Substitution energy, distance to the site's neighbours and density of states near the Fermi level computed for point defects in crystals that contain platinum

Listed below are the substitution energy, distance to the site's neighbours and density of states near the Fermi level of 9 point defects in crystals that contain platinum. All values were calculated with r2SCAN using the unnamed code.

| crystal | crystal structure | defect | substitution energy (eV) | mean distance to neighbours (Å) | DOS within 0.4 eV of the Fermi level (states/eV per atom) |
|---|---|---|---|---|---|
| VPt3 | I4/mmm | Pd-doped, cell of 32 atoms | 0.125 | 2.750 | 0.84 |
| MnPt3 | Cu3Au type | Ga-doped, cell of 32 atoms | 0.337 | 2.764 | 0.68 |
| AlPt3 | Cu3Au type | Si-doped, cell of 32 atoms | 1.408 | 2.743 | 0.55 |
| Pt2Bi3Sb | R-3 | Al-doped, cell of 24 atoms | 0.658 | 2.697 | 0.38 |
| PtTe2 | CdI2 type | In-doped, cell of 27 atoms | 0.874 | 2.902 | 0.35 |
| PtSn2 | fluorite | Al-doped, cell of 24 atoms | -0.759 | 2.692 | 0.31 |
| Ni3PtSi4 | Pm | Co-doped, cell of 32 atoms | -0.081 | 2.467 | 0.27 |
| PdPt3Si2Ge2 | Pm | Al-doped, cell of 32 atoms | -0.899 | 2.656 | 0.24 |
| Ni3Pd2Pt3Si4 | Pm | Ga-doped, cell of 24 atoms | 0.373 | 2.485 | 0.22 |

A tendency is seen for the density of states near the Fermi level to be higher in crystals whose distance to the site's neighbours is larger. In-doped PtTe2 does not follow this tendency. Compared with Pd-doped VPt3, it has the larger distance to the site's neighbours (2.902 Å against 2.750 Å), but the lower density of states near the Fermi level (0.35 states/eV per atom against 0.84 states/eV per atom). For the 3 crystals that contain silicon, the density of states near the Fermi level averages 0.24 states/eV per atom. The remaining crystals average 0.52 states/eV per atom.

Only neutral defects are considered, and the pure elements serve as the source and sink of the exchanged atoms.